Below are the outward shift of the neighbours, maximum shift of a host atom and maximum gap near the Fermi level for 9 point defects in crystals that contain nitrogen. I obtained every value from PBE calculations run in VASP.

| crystal | crystal structure | defect | mean outward shift of neighbours (Å) | max. shift of a host atom (Å) | max. gap near the Fermi level (eV) |
|---|---|---|---|---|---|
| GdInN2 | R-3m | Gd-on-In antisite, cell of 28 atoms | 0.018 | 0.1 | 0.9 |
| Y2Sc2AlN5 | Cm | N vacancy (next to 1 Al), cell of 29 atoms | 0.076 | 0.1 | 0.3 |
| SiGeSnN4 | Cm | Ge vacancy (6-fold site), cell of 27 atoms | 0.096 | 0.2 | 0.7 |
| Al2GaBN4 | Fmm2 | B-on-Ga antisite, cell of 32 atoms | -0.278 | 0.5 | 2.3 |
| Si4GeSnN8 | R3m | N vacancy (next to 1 Ge and 3 Si), cell of 27 atoms | 0.039 | 0.1 | 0.5 |
| ScAlN2 | R-3m | Al-on-Sc antisite, cell of 28 atoms | -0.084 | 0.1 | 1.1 |
| Sc5InN6 | P2/m | In-on-Sc antisite (site 3 of 3), cell of 24 atoms | 0.051 | 0.1 | 1.0 |
| GaInN2 | P3m1 | N vacancy (next to 1 Ga and 3 In), cell of 31 atoms | -0.040 | 0.2 | 0.8 |
| Na3BN2 | P2_1/c | B vacancy, cell of 23 atoms | -0.802 | 1.8 | 1.2 |

On the whole, a smaller outward shift of the neighbours is mostly found in the crystals whose maximum gap near the Fermi level is larger. The trend fails for the In-on-Sc antisite in Sc5InN6 and the N vacancy in GaInN2. The In-on-Sc antisite in Sc5InN6 leads in maximum gap near the Fermi level, 1.0 eV to 0.8 eV, and yet its outward shift of the neighbours of 0.051 Å is larger than the -0.040 Å of the N vacancy in GaInN2.